### Formation energy and mean nearest-neighbour distance in a set of crystals that contain cadmium

We calculated the formation energy and mean nearest-neighbour distance of 14 crystals that contain cadmium with PET-OMAD-S, using UPET. The results are summarized in the table.

| crystal | formation energy (eV/atom) | mean nearest-neighbour distance (Å) |
|---|---|---|
| TaCd2N3 (C2/m) | -0.2321 | 2.1709 |
| LuAlCdC2 (P-4m2) | 0.4941 | 2.3004 |
| V12CdHgGe2 (Fm-3) | -0.0728 | 2.3727 |
| Li2CdSnS4 (Pmn2_1) | -0.8702 | 2.4130 |
| MgCd5Te3Se2S (Cm) | -0.5478 | 2.6320 |
| Zn3CdTe4 (Pm) | -0.3858 | 2.6498 |
| Mg2ZnCdTe4 (P1) | -0.5963 | 2.7132 |
| Cd4Te3Se (R3m) | -0.4133 | 2.7430 |
| Al2CdPd (Heusler) | -0.2069 | 2.7567 |
| LiLaCdAs2 (Pmmm) | -0.7372 | 2.7996 |
| La2CdRh2 (P4/mbm) | -0.6402 | 2.8848 |
| MgZnCd2 (Heusler) | 0.0042 | 2.9097 |
| CdSnPbTe3 (I4mm) | -0.2980 | 3.0246 |
| Ca3CdHg2 (P-3m1) | -0.5373 | 3.1997 |

The highest formation energy in the table belongs to LuAlCdC2, at 0.4941 eV/atom, and the lowest to Li2CdSnS4, at -0.8702 eV/atom. Across these entries, the formation energy and the mean nearest-neighbour distance vary without an evident pattern between them. A similar formation energy does not mean a similar mean nearest-neighbour distance. For MgCd5Te3Se2S and Ca3CdHg2, the formation energy is -0.5478 eV/atom and -0.5373 eV/atom, while the mean nearest-neighbour distance is 2.6320 Å and 3.1997 Å.

Calculations of this kind do not show whether all of these crystals can be made, and some of them exist only on paper.